The table lists longitudinal speed of sound, minimum optical phonon frequency, shear modulus and transverse speed of sound for 10 crystals that contain silver, calculated with PBE in the unnamed plane-wave code.

| crystal | structure | longitudinal speed of sound (km/s) | min. optical phonon at Γ (cm⁻¹) | shear modulus (GPa) | transverse speed of sound (km/s) |
|---|---|---|---|---|---|
| AgHgPd2 | C2/m | 3.6 | 80.5 | 32 | 1.6 |
| InCu2Ag | P4/mmm | 3.8 | 51.2 | 25 | 1.7 |
| TaAgS3 | R3c | 3.9 | 41.9 | 18 | 1.7 |
| MgHfTlAg | F-43m | 3.4 | 87.2 | 31 | 1.7 |
| MgZrTlAg | F-43m | 3.7 | 85.6 | 29 | 1.8 |
| LiAgO | I4/mmm | 4.3 | 69.0 | 24 | 2.1 |
| CuAgPd2 | C2/m | 4.4 | 87.2 | 47 | 2.1 |
| TaNbAg2O6 | P4/m | 6.0 | -165.0 | 83 | 3.3 |
| TiAg2MoO6 | P4/mmm | 6.6 | -229.3 | 76 | 3.5 |
| AgPO3 | Fd-3m | 7.1 | -60.6 | 83 | 3.7 |

The 4 entries that contain oxygen average -96.5 cm⁻¹ in minimum optical phonon frequency, against 72.3 cm⁻¹ for all other entries. By and large, the crystals with the higher longitudinal speed of sound are those with the lower minimum optical phonon frequency. CuAgPd2 and InCu2Ag break the pattern. The longitudinal speed of sound of CuAgPd2 is higher (4.4 km/s against 3.8 km/s), but its minimum optical phonon frequency is higher (87.2 cm⁻¹ against 51.2 cm⁻¹).

Any negative value in the table is an imaginary frequency, which shows that the structure is not stable in this form. Whether each of these crystals can be made is not shown by such calculations, and some are known only on paper.